Minimum direct gap and effective electron mass of crystals of space group R3m

This table gives minimum direct gap and effective electron mass for 6 crystals of space group R3m, all values calculated with RPBE in SIESTA.

\begin{tabular}{lrr}
\hline
crystal & minimum direct gap (eV) & electron mass (mₑ) \\
\hline
K2TaNbO6 & 2.4 & 0.8 \\
Al2AsP & 2.0 & 0.3 \\
ScGaO3 & 1.9 & 0.3 \\
Mg4TeSe3 & 1.7 & 0.2 \\
Mg5TeSe2S2 & 1.5 & 0.2 \\
Al6InSb7 & 0.7 & 0.1 \\
\hline
\end{tabular}

Crystals with a larger effective electron mass generally have a larger minimum direct gap.